The following table reports calculated lattice parameter a, minimum direct gap and density for 9 crystals of space group Fm-3m. The calculations were made with AM05, and VASP was used throughout. Some of these crystals exist only on paper, and calculations of this type do not indicate whether all of them can be produced.

| crystal | a (Å) | minimum direct gap (eV) | density (g/cm³) |
|---|---|---|---|
| Cs2YAgI6 | 12.0075 | 2.592 | 4.696 |
| ScPb2BiO6 | 8.2665 | 1.941 | 8.987 |
| ScPb2SbO6 | 8.0843 | 2.728 | 8.512 |
| HfTiPb2O6 | 8.0150 | 2.515 | 9.504 |
| HfTiSn2O6 | 7.9907 | 1.762 | 7.287 |
| HfTiGe2O6 | 7.8956 | 1.749 | 6.310 |
| Sr2TaGaO6 | 7.8953 | 3.946 | 7.043 |
| Sr2TaAlO6 | 7.7866 | 3.603 | 6.741 |
| CaAsO3 | 7.7595 | 1.806 | 4.635 |

The largest minimum direct gap in the table belongs to Sr2TaGaO6 (3.946 eV). The smallest is that of HfTiGe2O6 (1.749 eV). For the crystals listed, knowledge of the minimum direct gap gives little indication of the density. The series HfTiGe2O6 1.749 eV, HfTiSn2O6 1.762 eV, HfTiPb2O6 2.515 eV differs in one element only, taken successively down a group, and the minimum direct gap grows with each step. A mean minimum direct gap of 2.009 eV is found for the 3 crystals that contain hafnium, and one of 2.769 eV for all other crystals in the table.